### Computed volume per atom, minimum optical phonon frequency and basal-plane product of resistivity and mean free path in crystals of three elements

We calculated the volume per atom, minimum optical phonon frequency and basal-plane product of resistivity and mean free path of 6 crystals of three elements with PBEsol in VASP 6.6.1 and give the results in the table.

<table>
<tr><th>crystal</th><th>structure</th><th>volume per atom (Å³)</th><th>min. optical phonon at Γ (cm⁻¹)</th><th>basal-plane product of resistivity and mean free path (×10⁻¹⁶ Ω m²)</th></tr>
<tr><td>SrGa2H2</td><td>P-3m1</td><td>15.04</td><td>113.30</td><td>100.6</td></tr>
<tr><td>CuPt4Ir</td><td>I422</td><td>14.98</td><td>−32.23</td><td>18.4</td></tr>
<tr><td>Ta2Al3Co</td><td>R-3m</td><td>14.41</td><td>105.88</td><td>13.3</td></tr>
<tr><td>Ta2MoN3</td><td>P-6</td><td>11.05</td><td>141.65</td><td>11.6</td></tr>
<tr><td>Al2RhMo</td><td>P4/mmm</td><td>14.03</td><td>71.11</td><td>9.3</td></tr>
<tr><td>SrLiO2</td><td>P4/mmm</td><td>13.04</td><td>207.63</td><td>7.3</td></tr>
</table>

Sorting by volume per atom roughly sorts by basal-plane product of resistivity and mean free path as well, in the same direction. One case against the tendency: Al2RhMo has a volume per atom of 14.03 Å³ and Ta2MoN3 one of 11.05 Å³, but the basal-plane product of resistivity and mean free path of Al2RhMo (9.3 ×10⁻¹⁶ Ω m²) is smaller than that of Ta2MoN3 (11.6 ×10⁻¹⁶ Ω m²). The basal-plane product of resistivity and mean free path is largest for SrGa2H2 (100.6 ×10⁻¹⁶ Ω m²) and smallest for SrLiO2 (7.3 ×10⁻¹⁶ Ω m²). Compare SrGa2H2 and CuPt4Ir. Their volumes per atom nearly match (15.04 Å³ against 14.98 Å³), while their basal-plane products of resistivity and mean free path are clearly apart (100.6 ×10⁻¹⁶ Ω m² against 18.4 ×10⁻¹⁶ Ω m²).

The phonon frequencies below follow the common convention that an imaginary frequency is printed as a negative number. If such a value occurs, the structure is unstable in the form shown.